## Formation energy and volume per atom of crystals of space group Cmc2_1

The table below lists formation energy and volume per atom for 13 crystals of space group Cmc2_1, all calculated with SevenNet-l3i5 in SevenNet 0.13.0.

| crystal | formation energy (eV/atom) | volume per atom (Å³) |
|---|---|---|
| ScTaO4 | -3.07 | 13.099 |
| Si5Ge | 0.12 | 22.563 |
| Li4GeS3O | -1.22 | 16.713 |
| BaSrCdP2 | -0.93 | 29.134 |
| BaSrSnO4 | -2.35 | 16.302 |
| GePbO2 | -1.07 | 17.129 |
| Bi2SiO5 | -1.84 | 14.467 |
| La2Ti2O7 | -3.34 | 13.026 |
| BaSrHgP2 | -0.87 | 29.062 |
| TaInO4 | -2.23 | 13.737 |
| BaSrZnP2 | -0.96 | 27.442 |
| TiTaO4 | -2.72 | 12.612 |
| MgTi2O5 | -2.98 | 11.697 |

A higher formation energy goes, on the whole, with a larger volume per atom. Against the trend, Si5Ge combines a higher formation energy than BaSrCdP2 (0.12 eV/atom versus -0.93 eV/atom) with a smaller volume per atom (22.563 Å³ versus 29.134 Å³). Between MgTi2O5, at 11.697 Å³, and BaSrCdP2, at 29.134 Å³, lie all other volumes per atom of the table. No uniform direction appears in the volume per atom down the group: BaSrZnP2 27.442 Å³, BaSrCdP2 29.134 Å³, BaSrHgP2 29.062 Å³. A mean volume per atom of 28.546 Å³ holds for the 3 crystals that contain phosphorus. For the remaining crystals it is 15.134 Å³.

Not all of these crystals need exist outside of calculations, since calculations of this kind do not show whether they can be made.